**Calculated distance to the site's neighbours, change in volume per atom and density of states near the Fermi level of point defects in crystals that contain carbon**

The table lists distance to the site's neighbours, change in volume per atom and density of states near the Fermi level for 11 point defects in crystals that contain carbon, all calculated with SCAN in VASP.

```
crystal    crystal structure                                                              defect  mean distance to neighbours (Å)  change in volume (%)  DOS within 0.4 eV of the Fermi level (states/eV per atom)
Si3C2                   R-3m                                           N-doped, cell of 40 atoms                            1.942                -0.990                                                       0.16
TiNbCN                  P3m1                                           W-doped, cell of 36 atoms                            2.146                -0.015                                                       0.33
Ti5CN4                  I4/m                                                              20% Mn                            2.156                 0.091                                                       0.38
TaC                   I4/mmm  B-doped, −1.6% biaxial strain in the (001) plane, cell of 32 atoms                            2.213                 0.301                                                       0.30
Hf2Ti2CN3                R3m                                                            12.5% Zr                            2.247                 0.377                                                       0.33
Ti5Al2C3                R-3m                                                              20% Nb                            2.254                 2.092                                                       0.34
Hf2TiC2N                I4mm                                          Mo-doped, cell of 30 atoms                            2.276                -0.949                                                       0.20
Ta4CN                  P-3m1                                           S-doped, cell of 24 atoms                            2.308                 2.638                                                       0.40
TaNbCN                  P3m1                                                               25% P                            2.357                 5.743                                                       0.38
Ti3CN2                 P-3m1                                          Cl-doped, cell of 24 atoms                            2.386                 5.074                                                       0.36
LaRh2B2C              I4/mmm                                          Lu-doped, cell of 30 atoms                            2.594                -1.631                                                       0.33
```

Looking at the density of states near the Fermi level alone, the range runs from 0.16 states/eV per atom for N-doped Si3C2 to 0.40 states/eV per atom for S-doped Ta4CN. The change in volume per atom and the density of states near the Fermi level tend to rise together: a crystal whose change in volume per atom is larger usually has a higher density of states near the Fermi level. Compare Ti5Al2C3 with 20% Nb with Ti5CN4 with 20% Mn: Ti5Al2C3 with 20% Nb has the larger change in volume per atom, 2.092 % against 0.091 %, and still its density of states near the Fermi level (0.34 states/eV per atom) is lower than that of Ti5CN4 with 20% Mn (0.38 states/eV per atom).